Density of states near the Fermi level, work function and mean nearest-neighbour distance of films with (101) faces that contain arsenic

The density of states near the Fermi level, work function and mean nearest-neighbour distance given below for 9 films with (101) faces that contain arsenic come from calculations with PBEsol in VASP 6.6.1.

```json
[
  {"crystal": "BaCu2As2(101)", "crystal structure": "–", "film": "8 Å, As at the surface", "DOS within 0.2 eV of the Fermi level (states/eV per atom)": 0.47, "work function (eV)": 4.4, "mean nearest-neighbour distance (Å)": 2.5409},
  {"crystal": "BaNi2As2(101)", "crystal structure": "I4/mmm", "film": "11.5 Å", "DOS within 0.2 eV of the Fermi level (states/eV per atom)": 0.70, "work function (eV)": 4.2, "mean nearest-neighbour distance (Å)": 2.4797},
  {"crystal": "CaCo2As2(101)", "crystal structure": "–", "film": "7 Å, As at the surface", "DOS within 0.2 eV of the Fermi level (states/eV per atom)": 0.61, "work function (eV)": 4.5, "mean nearest-neighbour distance (Å)": 2.3726},
  {"crystal": "BaFe2As2(101)", "crystal structure": "I4/mmm", "film": "3.7 Å", "DOS within 0.2 eV of the Fermi level (states/eV per atom)": 0.76, "work function (eV)": 4.2, "mean nearest-neighbour distance (Å)": 2.5051},
  {"crystal": "CaCo2SbAs(101)", "crystal structure": "–", "film": "7 Å, Sb at the surface", "DOS within 0.2 eV of the Fermi level (states/eV per atom)": 0.78, "work function (eV)": 4.4, "mean nearest-neighbour distance (Å)": 2.4196},
  {"crystal": "BaCu2AsP(101)", "crystal structure": "–", "film": "8 Å, P at the surface", "DOS within 0.2 eV of the Fermi level (states/eV per atom)": 0.36, "work function (eV)": 4.4, "mean nearest-neighbour distance (Å)": 2.4829},
  {"crystal": "BaRu2SbAs(101)", "crystal structure": "–", "film": "8 Å, Sb at the surface", "DOS within 0.2 eV of the Fermi level (states/eV per atom)": 1.01, "work function (eV)": 4.4, "mean nearest-neighbour distance (Å)": 2.6100},
  {"crystal": "SrFe2As2(101)", "crystal structure": "I4/mmm", "film": "11.1 Å", "DOS within 0.2 eV of the Fermi level (states/eV per atom)": 0.65, "work function (eV)": 4.3, "mean nearest-neighbour distance (Å)": 2.4427},
  {"crystal": "LaNi2As2(101)", "crystal structure": "I4/mmm", "film": "11.4 Å", "DOS within 0.2 eV of the Fermi level (states/eV per atom)": 0.72, "work function (eV)": 4.6, "mean nearest-neighbour distance (Å)": 2.4476}
]
```

The density of states near the Fermi level is highest for BaRu2SbAs(101) (1.01 states/eV per atom) and lowest for BaCu2AsP(101) (0.36 states/eV per atom). We see no clear connection between the work function and the density of states near the Fermi level among these crystals.